### Defect formation energy and gap between filled and empty levels for a set of point defects in crystals that contain oxygen

r2SCAN calculations in VASP give the defect formation energy and gap between filled and empty levels of the 10 point defects in crystals that contain oxygen listed here.

| crystal | crystal structure | defect | defect formation energy (eV) | gap between filled and empty levels (eV) |
|---|---|---|---|---|
| Mg2Al3GaO8 | R-3m | Al-on-Mg antisite, cell of 28 atoms | 2.7 | 0.00 |
| Zn2CdO3 | P6_3mc | O vacancy (next to 3 Cd and 1 Zn), cell of 47 atoms | 2.2 | 0.54 |
| SiO2 | P4_12_12 | Si vacancy, cell of 23 atoms | 7.5 | 1.20 |
| Ga3InO6 | Cm | O vacancy (site 2 of 6), cell of 29 atoms | 4.4 | 2.61 |
| ScInSi2O7 | C2 | Si interstitial, cell of 34 atoms | 3.9 | 2.36 |
| Zn3Al2SnO8 | Cm | O vacancy (site 8 of 8), cell of 27 atoms | 4.5 | 1.88 |
| Sr2TaInO6 | C2/m | Sr vacancy, cell of 29 atoms | 9.8 | 0.00 |
| AlInO3 | Cm | In-on-Al antisite (4-fold site), cell of 30 atoms | 3.8 | 2.28 |
| KLiTa2O6 | R3 | Ta vacancy (site 1 of 2), cell of 29 atoms | 17.0 | 1.43 |
| Ba3Sn2PbO9 | P-3m1 | Ba vacancy (site 2 of 2), cell of 29 atoms | 10.2 | 0.00 |

In this table, defect formation energy and gap between filled and empty levels show no clear relation. Averaged over the 4 crystals that contain indium, the gap between filled and empty levels is 1.81 eV, against 0.84 eV for the others.

Defect energies are for neutral defects, with atoms exchanged with the pure elements.